## Crystals of space group P3m1 that contain rhodium: calculated density of states near the Fermi level and Fermi velocity

Here we look at 7 crystals of space group P3m1 that contain rhodium. Their density of states near the Fermi level and Fermi velocity, given in the table, come from calculations with PBE carried out in Quantum ESPRESSO. Before these calculations, the structures were relaxed with PBEsol, a different method.

```
crystal	DOS within 0.2 eV of the Fermi level (states/eV per atom)	mean Fermi velocity (×10⁵ m/s)
AlRh	0.701	4.633
RhIr2Mo	0.910	4.446
Co2RhRu	1.040	3.664
CuRh	1.048	3.396
Co2RhMo	1.122	3.113
CoRh	1.264	2.983
Ni2RhMo	1.326	2.573
```

The Fermi velocity is highest for AlRh, at 4.633 ×10⁵ m/s, and lowest for Ni2RhMo, at 2.573 ×10⁵ m/s. Ordering the table by Fermi velocity gives precisely the opposite of the order by density of states near the Fermi level, with no exceptions.